Crystals that contain antimony: volume per atom and density

The following table contains calculated volume per atom and density for 17 crystals that contain antimony. The calculations used PBEsol as implemented in VASP.

| crystal | volume per atom (Å³) | density (g/cm³) |
|---|---|---|
| Na2LiSbO4 (P-6m2) | 13.0 | 3.8 |
| Al5GaSb6 (P-4m2) | 29.2 | 4.4 |
| Al2BSb3 (I-4m2) | 25.3 | 4.7 |
| Al3Ga2Sb5 (I-4m2) | 29.0 | 4.7 |
| B4Sb2PN (R3m) | 13.4 | 5.1 |
| AlGa3In2Sb6 (P31m) | 30.6 | 5.4 |
| ScSbO3 (R-3) | 13.2 | 5.4 |
| Zn3SbP (Pmm2) | 20.6 | 5.6 |
| Mg4In8SbAs3 (Cm) | 24.7 | 5.7 |
| Ba2NbSbO6 (P4/mmm) | 14.9 | 6.5 |
| Ga4Bi3Sb (P-43m) | 30.9 | 6.9 |
| Sc2NbVGa4Sb4 (C222) | 18.9 | 7.3 |
| Mn2Cu2GeSb (Pmm2) | 14.7 | 8.1 |
| Ta2Nb2Sb3As4P (Cm) | 19.0 | 9.0 |
| PtSb4 (Ccce) | 24.7 | 9.2 |
| WSb2 (Pa-3) | 24.3 | 9.8 |
| Ta2Fe2BiSb (P-4m2) | 17.5 | 12.7 |

No clear relation between the density and the volume per atom is apparent in the table. Density is obtained as the mean atomic mass divided by the volume per atom. For masses in u and volumes in Å³, the quotient is converted to g/cm³ by a factor of 1.6605.

The calculations do not indicate which of these crystals can actually be made, and certain of them have been described only in theory.